## Calculated basal-plane product of resistivity and mean free path, phonon-limited resistivity at 300 K, basal-plane Drude plasma energy and elastic constant C11 for crystals of three elements

For 12 crystals of three elements, the basal-plane product of resistivity and mean free path, phonon-limited resistivity at 300 K, basal-plane Drude plasma energy and elastic constant C11 were calculated with PBEsol using the unnamed code, and the results are collected in the table below.

<table>
<tr><th>crystal</th><th>structure</th><th>basal-plane product of resistivity and mean free path (×10⁻¹⁶ Ω m²)</th><th>resistivity from phonons at 300 K (μΩ cm)</th><th>basal-plane Drude plasma energy (eV)</th><th>C11 (GPa)</th></tr>
<tr><td>Ti3CN2</td><td>P-3m1</td><td>7.820</td><td>15</td><td>6.6</td><td>555</td></tr>
<tr><td>Zr3CN2</td><td>P-3m1</td><td>8.664</td><td>14</td><td>7.2</td><td>475</td></tr>
<tr><td>TiVN</td><td>P4/nmm</td><td>9.370</td><td>15</td><td>5.3</td><td>402</td></tr>
<tr><td>Al3Ni2Rh</td><td>P4/mmm</td><td>10.043</td><td>8</td><td>5.8</td><td>268</td></tr>
<tr><td>Ti3Cu2Mo</td><td>P-3m1</td><td>10.089</td><td>40</td><td>3.8</td><td>239</td></tr>
<tr><td>Sc2HfN3</td><td>P-3m1</td><td>12.934</td><td>12</td><td>5.7</td><td>476</td></tr>
<tr><td>Sc2ZrN3</td><td>P-3m1</td><td>13.294</td><td>16</td><td>5.5</td><td>463</td></tr>
<tr><td>Ti3MoGe2</td><td>P-3m1</td><td>15.180</td><td>67</td><td>2.9</td><td>234</td></tr>
<tr><td>TiVAs</td><td>P4/nmm</td><td>17.465</td><td>43</td><td>3.4</td><td>196</td></tr>
<tr><td>Al3RhIr2</td><td>P4/mmm</td><td>20.188</td><td>5</td><td>4.3</td><td>372</td></tr>
<tr><td>Al4CuMo</td><td>I4/mmm</td><td>28.267</td><td>11</td><td>4.1</td><td>156</td></tr>
<tr><td>Al4CuW</td><td>I4/mmm</td><td>28.541</td><td>10</td><td>4.2</td><td>160</td></tr>
</table>

Taken as a whole, the table suggests that a higher elastic constant C11 usually accompanies a higher basal-plane Drude plasma energy. An exception is Al4CuMo compared with Ti3MoGe2: although the basal-plane Drude plasma energy of Al4CuMo is higher (4.1 eV against 2.9 eV), its elastic constant C11 is lower (156 GPa against 234 GPa).

Of the crystals listed, Ti3CN2 has the highest elastic constant C11, at 555 GPa, and Al4CuMo the lowest elastic constant C11, at 156 GPa. If the table is divided according to whether the crystals contain nitrogen, the 5 that do have a mean elastic constant C11 of 474 GPa and the rest 232 GPa. Although the basal-plane Drude plasma energy of Al3Ni2Rh (5.8 eV) is close to that of Sc2HfN3 (5.7 eV), their elastic constants C11 differ markedly: 268 GPa against 476 GPa.